What follows is a table of density of states near the Fermi level, mean nearest-neighbour distance and Fermi velocity for 12 crystals that contain carbon, computed with PBE in VASP.

| crystal | structure | DOS within 0.2 eV of the Fermi level (states/eV per atom) | mean nearest-neighbour distance (Å) | mean Fermi velocity (×10⁵ m/s) |
|---|---|---|---|---|
| La2C | R-3m | 0.743 | 2.60 | 3.79 |
| Nb2AlC | R-3m | 0.558 | 2.36 | 4.08 |
| Sc2CN | P4/mmm | 0.441 | 2.30 | 5.24 |
| NbC | WC type | 0.833 | 2.28 | 3.60 |
| Ti2SiC | R-3m | 0.489 | 2.27 | 3.96 |
| ZrWC2 | R-3m | 0.288 | 2.24 | 5.92 |
| WMoC2 | P-3m1 | 0.344 | 2.21 | 3.78 |
| VAlSiC | R3m | 0.408 | 2.17 | 4.07 |
| TiNbC | P3m1 | 1.017 | 2.15 | 2.50 |
| Si2SnC | Pmm2 | 0.260 | 2.11 | 8.30 |
| TaCrC2 | P-6m2 | 0.678 | 2.07 | 3.46 |
| AlBC | P-6m2 | 0.170 | 1.96 | 9.97 |

On the whole, the density of states near the Fermi level goes down as the Fermi velocity goes up: where the Fermi velocity is higher, the density of states near the Fermi level is mostly lower. Compare Nb2AlC with WMoC2: the Fermi velocity is 4.08 ×10⁵ m/s for Nb2AlC and 3.78 ×10⁵ m/s for WMoC2, so Nb2AlC has the higher Fermi velocity. Even so, its density of states near the Fermi level of 0.558 states/eV per atom is higher than the 0.344 states/eV per atom of WMoC2. Averaged over the 3 crystals that contain niobium, the density of states near the Fermi level is 0.803 states/eV per atom. For the remaining crystals the mean is 0.425 states/eV per atom.